Surface energy and mean nearest-neighbour distance computed for films that contain tantalum

Below are calculated values of the surface energy and mean nearest-neighbour distance for 9 films that contain tantalum, obtained with PET-OMAD-S in UPET.

| crystal | crystal structure | film | surface energy (J/m²) | mean nearest-neighbour distance (Å) |
|---|---|---|---|---|
| Sc2Ta2GaAs(110) | F222 | 4.5 Å | 1.7 | 2.6810 |
| TaGe2(0001) | P6_222 | 11.2 Å | 1.7 | 2.6312 |
| TaSiGe(0001) | P3_212 | 6.6 Å | 2.0 | 2.6035 |
| TaW(110) | Cmme | 5.2 Å | 3.3 | 2.5862 |
| TaW3(0001) | R-3m | 5.6 Å | 3.6 | 2.5862 |
| TaAs(100) | I4_1md | 6.8 Å | 2.4 | 2.5604 |
| TaSi2(11-20) | P6_222 | 6.4 Å | 2.4 | 2.5243 |
| HfTaC2(11-20) | R-3m | 9.7 Å | 3.7 | 2.1574 |
| Ta4NbC5(100) | C2/m | 13.7 Å | 3.7 | 2.1311 |

Of all the crystals listed, Sc2Ta2GaAs(110) has the largest mean nearest-neighbour distance (2.6810 Å) and Ta4NbC5(100) the smallest (2.1311 Å). The surface energy and the mean nearest-neighbour distance broadly move in opposite directions: a higher surface energy usually comes with a smaller mean nearest-neighbour distance. TaW3(0001) and TaSi2(11-20) go against this tendency: with a surface energy of 3.6 J/m², TaW3(0001) exceeds TaSi2(11-20) (2.4 J/m²) in this respect, yet its mean nearest-neighbour distance, 2.5862 Å, is larger than that of TaSi2(11-20), 2.5243 Å.